For 11 crystals that contain oxygen, we calculated the band gap, volume per atom and density with PBEsol, running Quantum ESPRESSO. Here is what came out. The mean atomic mass in the table follows from the formula alone, so no calculation was needed for it.

\begin{tabular}{lrrrr}
\hline
crystal & band gap (eV) & volume per atom (Å³) & density (g/cm³) & mean atomic mass (u) \\
\hline
GeSnO4 (P-4m2) & 0.742 & 10.640 & 6.64 & 43 \\
CdTiO3 (R-3c) & 2.108 & 11.029 & 6.27 & 42 \\
TaNbO5 (Cm) & 2.076 & 13.834 & 6.07 & 51 \\
Zn5CdO6 (P3m1) & 0.163 & 12.440 & 5.95 & 45 \\
LiNb2O4 (spinel) & 0.000 & 10.970 & 5.55 & 37 \\
MgZn6O7 (R3m) & 0.809 & 11.790 & 5.32 & 38 \\
RbAsO2 (Pbcm) & 3.777 & 19.734 & 4.05 & 48 \\
MgCrO4 (I4\_1/amd) & 2.026 & 11.227 & 3.46 & 23 \\
Mg3BeO4 (I-42m) & 3.920 & 10.478 & 2.89 & 18 \\
Be8S7O (Imm2) & 2.591 & 13.687 & 2.37 & 20 \\
Na3Li5O4 (P-43m) & 3.431 & 10.469 & 2.22 & 14 \\
\hline
\end{tabular}

- Where the density is higher, the mean atomic mass is usually higher too.
- A case that breaks the pattern is CdTiO3 next to RbAsO2. Its density is higher, 6.27 g/cm³ compared with 4.05 g/cm³, and still its mean atomic mass is lower, 42 u compared with 48 u.
- In RbAsO2 the atoms are heavier than in CdTiO3, but they also take up more space, 19.734 Å³ versus 11.029 Å³ per atom. Because density is mass divided by volume, this larger volume is what makes RbAsO2 the less dense one.
- The same happens with GeSnO4 and TaNbO5. At 6.64 g/cm³, GeSnO4 has the higher density (6.07 g/cm³ for TaNbO5), and still its mean atomic mass of 43 u is lower than the 51 u found for TaNbO5.
- TaNbO5 has the heavier atoms, yet it is the less dense of the two. The reason is that its atoms take up more room, with a volume per atom of 13.834 Å³ against 10.640 Å³ for GeSnO4.
- The density ranges from 2.22 g/cm³ for Na3Li5O4 up to 6.64 g/cm³ for GeSnO4.